### Calculated elastic constant C11, elastic constant C13 and Young's modulus for crystals of space group P4/m

I ran PET-OMat-S calculations in UPET 0.3.1 for 9 crystals of space group P4/m, and the table collects the resulting elastic constant C11, elastic constant C13 and Young's modulus. Keep in mind that the average atomic mass is simply worked out from the formula and involves no calculation of the crystal.

| crystal | C11 (GPa) | mean atomic mass (u) | C13 (GPa) | Young's modulus (GPa) |
|---|---|---|---|---|
| Mg4GaNi5 | 148.93 | 46.04 | 91 | 76.95 |
| Al5NiRh4 | 271.30 | 60.52 | 139 | 117.11 |
| Ga3Mo2 | 188.60 | 80.21 | 122 | 133.73 |
| HfTi5Ga4 | 214.06 | 69.67 | 97 | 163.73 |
| HfTi5Ge4 | 260.85 | 70.83 | 79 | 208.67 |
| Al5CoRh4 | 306.73 | 60.55 | 137 | 239.36 |
| Li2VSbO6 | 246.95 | 28.26 | 62 | 243.49 |
| CaTiB4C4 | 502.84 | 17.92 | 21 | 249.76 |
| Al5Rh4Ru | 345.60 | 64.76 | 115 | 284.67 |

On the whole, the Young's modulus rises along with the elastic constant C11: where the elastic constant C11 is higher, the Young's modulus is usually higher too. Al5NiRh4 goes against this. Its elastic constant C11 is higher than that of HfTi5Ga4 (271.30 GPa against 214.06 GPa), yet its Young's modulus is lower (117.11 GPa against 163.73 GPa). Al5Rh4Ru has the highest Young's modulus, at 284.67 GPa, while Mg4GaNi5 has the lowest, at 76.95 GPa.